# Results table: change in volume per atom, maximum gap near the Fermi level and distance to the site's neighbours of point defects in crystals that contain germanium

For 12 point defects in crystals that contain germanium, the change in volume per atom, maximum gap near the Fermi level and distance to the site's neighbours were calculated in VASP at the r2SCAN level and are listed below.

```
crystal	crystal structure	defect	change in volume (%)	max. gap near the Fermi level (eV)	mean distance to neighbours (Å)
SiGe5N8	Pm	12.5% O	3.313	1.66	1.889
SiGeO4	Cmmm	Ti-doped, cell of 24 atoms	1.727	2.46	1.925
GeO2	P4_2/mnm	Ga-doped, cell of 24 atoms	1.326	2.57	1.951
SiGe4SnN8	C2/m	6.25% C	0.961	0.76	2.042
Ge2SiN4	spinel	In-doped, cell of 28 atoms	3.141	1.52	2.146
Hf2SiGeO8	I-4	Nb-doped, cell of 24 atoms	-0.590	2.61	2.173
Si3Ge	Cm	25% As	-0.233	0.36	2.418
Si2Ge	C2/m	Al-doped, cell of 24 atoms	0.633	0.47	2.429
SiGe	P-3m1	Al-doped, cell of 32 atoms	0.744	0.41	2.433
AlGeP	P3m1	In-doped, cell of 24 atoms	2.004	0.21	2.577
Si7Ge	Pm	Bi-doped, cell of 32 atoms	2.134	0.27	2.652
Ge2SnTe3	Cm	Bi-doped, cell of 24 atoms	-0.588	0.42	3.206
```

By and large, distance to the site's neighbours decreases as maximum gap near the Fermi level increases across these crystals. Against the tendency, Nb-doped Hf2SiGeO8 shows a larger maximum gap near the Fermi level than SiGe5N8 with 12.5% O (2.61 eV vs. 1.66 eV), while its distance to the site's neighbours is larger (2.173 Å vs. 1.889 Å). Bi-doped Ge2SnTe3 and Si3Ge with 25% As form a further exception. Bi-doped Ge2SnTe3 has the larger maximum gap near the Fermi level (0.42 eV against 0.36 eV), yet its distance to the site's neighbours (3.206 Å) is larger than that of Si3Ge with 25% As (2.418 Å). At the top of the distance to the site's neighbours range sits Bi-doped Ge2SnTe3 with 3.206 Å. At the bottom is SiGe5N8 with 12.5% O with 1.889 Å. Splitting the table, the 3 crystals that contain oxygen average 2.016 Å in distance to the site's neighbours, while the remaining ones average 2.421 Å.